Here I collect 11 crystals of three elements together with their mean nearest-neighbour distance, maximum zone-centre phonon frequency without LO shift and minimum optical phonon frequency. All values come from my own MACE-MPA-0 calculations in MACE 0.3.16.

| crystal | structure | mean nearest-neighbour distance (Å) | max. phonon at Γ, no LO shift (cm⁻¹) | min. optical phonon at Γ (cm⁻¹) |
|---|---|---|---|---|
| YHF | half-Heusler | 2.3722 | 852.3 | 174 |
| Nb2MnB2 | P4/mbm | 2.1627 | 665.5 | 140 |
| VAlC2 | P6_3mc | 1.9140 | 654.0 | 124 |
| ScAlN2 | P-6m2 | 2.0228 | 631.3 | -100 |
| Nb4CrN5 | P-6m2 | 2.1995 | 570.4 | 68 |
| Pd5PtC2 | C2 | 2.0734 | 446.6 | 55 |
| CeSO | half-Heusler | 2.6357 | 287.7 | -87 |
| Co2RhIr | P2/m | 2.4764 | 227.6 | -134 |
| MnFePd2 | Pmmm | 2.6945 | 217.8 | 108 |
| Zr3HfSe8 | P-4m2 | 2.6860 | 205.4 | -36 |
| PbSb2Te4 | I-4m2 | 3.0531 | 109.4 | -104 |

At one end of the range in mean nearest-neighbour distance stands PbSb2Te4 with 3.0531 Å, at the other VAlC2 with 1.9140 Å. Where the maximum zone-centre phonon frequency without LO shift is higher, the mean nearest-neighbour distance is mostly smaller. Compare YHF and ScAlN2. The maximum zone-centre phonon frequency without LO shift is 852.3 cm⁻¹ for YHF and 631.3 cm⁻¹ for ScAlN2, the mean nearest-neighbour distance 2.3722 Å and 2.0228 Å. Here the crystal with the higher maximum zone-centre phonon frequency without LO shift has the larger mean nearest-neighbour distance, contrary to the trend.

Negative numbers in the frequency column are not physical frequencies below zero. They stand for imaginary frequencies, and these indicate that the structure is unstable in this form.